For 15 films with (110) faces, the work function and surface energy were calculated with PBEsol using VASP, and the results are given below.

```json
[
  {"crystal": "EuO(110)", "crystal structure": "rock salt", "film": "3.5 Å", "work function (eV)": 2.3, "surface energy (J/m²)": 0.9},
  {"crystal": "ZrTiN2(110)", "crystal structure": "P4/mmm", "film": "4.4 Å", "work function (eV)": 2.5, "surface energy (J/m²)": 1.5},
  {"crystal": "TiSiGe(110)", "crystal structure": "F222", "film": "4.2 Å", "work function (eV)": 3.8, "surface energy (J/m²)": 1.9},
  {"crystal": "In(110)", "crystal structure": "bcc", "film": "13.1 Å", "work function (eV)": 3.9, "surface energy (J/m²)": 0.5},
  {"crystal": "Si2Sn(110)", "crystal structure": "I4/mmm", "film": "7.1 Å", "work function (eV)": 3.9, "surface energy (J/m²)": 0.7},
  {"crystal": "Al7Cu(110)", "crystal structure": "Pmmm", "film": "11.4 Å", "work function (eV)": 4.1, "surface energy (J/m²)": 0.9},
  {"crystal": "ScTaRu2(110)", "crystal structure": "Heusler", "film": "4.4 Å", "work function (eV)": 4.1, "surface energy (J/m²)": 2.3},
  {"crystal": "HfPtGe(110)", "crystal structure": "half-Heusler", "film": "6.5 Å", "work function (eV)": 4.4, "surface energy (J/m²)": 2.2},
  {"crystal": "GaCoAgAu(110)", "crystal structure": "P4mm", "film": "4.1 Å", "work function (eV)": 4.7, "surface energy (J/m²)": 1.3},
  {"crystal": "CoNi(110)", "crystal structure": "P4/mmm", "film": "6.9 Å", "work function (eV)": 4.9, "surface energy (J/m²)": 2.8},
  {"crystal": "NiSi(110)", "crystal structure": "Pnma", "film": "4.2 Å", "work function (eV)": 4.9, "surface energy (J/m²)": 2.2},
  {"crystal": "AlGaIrRu(110)", "crystal structure": "P4mm", "film": "6.3 Å", "work function (eV)": 4.9, "surface energy (J/m²)": 2.2},
  {"crystal": "ZnO(110)", "crystal structure": "rock salt", "film": "9.1 Å", "work function (eV)": 5.2, "surface energy (J/m²)": 1.6},
  {"crystal": "PtS2(110)", "crystal structure": "Pa-3", "film": "10.3 Å", "work function (eV)": 5.5, "surface energy (J/m²)": 0.4},
  {"crystal": "PdF4(110)", "crystal structure": "I4_1md", "film": "9.3 Å", "work function (eV)": 8.6, "surface energy (J/m²)": 0.9}
]
```

In this table, the surface energy does not follow the work function in any clear way. The surface energy ranges from 0.4 J/m² for PtS2(110) to 2.8 J/m² for CoNi(110).